The table below gives calculated densities of states near the Fermi level for 10 crystals of three elements, obtained with PBE as implemented in SIESTA. Please note that the mean atomic mass is fixed by the formula alone and is not one of the calculated quantities.

| crystal | structure | mean atomic mass (u) | DOS within 0.2 eV of the Fermi level (states/eV per atom) |
|---|---|---|---|
| MgHfP2 | R-3m | 66.2 | 0.171 |
| Cu2AgPt | P4/mmm | 107.5 | 0.290 |
| Cu4AgPt | Pm | 92.9 | 0.296 |
| Hf2Ti3N5 | R-3m | 57.1 | 0.391 |
| NbVC2 | R-3m | 42.0 | 0.445 |
| MgIr2Sn | Heusler | 131.9 | 0.464 |
| TiTaAl8 | P2/m | 44.5 | 0.525 |
| AlNiCu | P3m1 | 49.7 | 0.569 |
| TaNbTe5 | Pm | 130.3 | 0.710 |
| Ti3Ta3Al2 | R32 | 92.6 | 1.444 |

Across these entries, density of states near the Fermi level does not follow mean atomic mass in any obvious way. For Cu4AgPt and Ti3Ta3Al2, the mean atomic mass is much the same, 92.9 u as against 92.6 u. The density of states near the Fermi level is not: 0.296 states/eV per atom for Cu4AgPt and 1.444 states/eV per atom for Ti3Ta3Al2.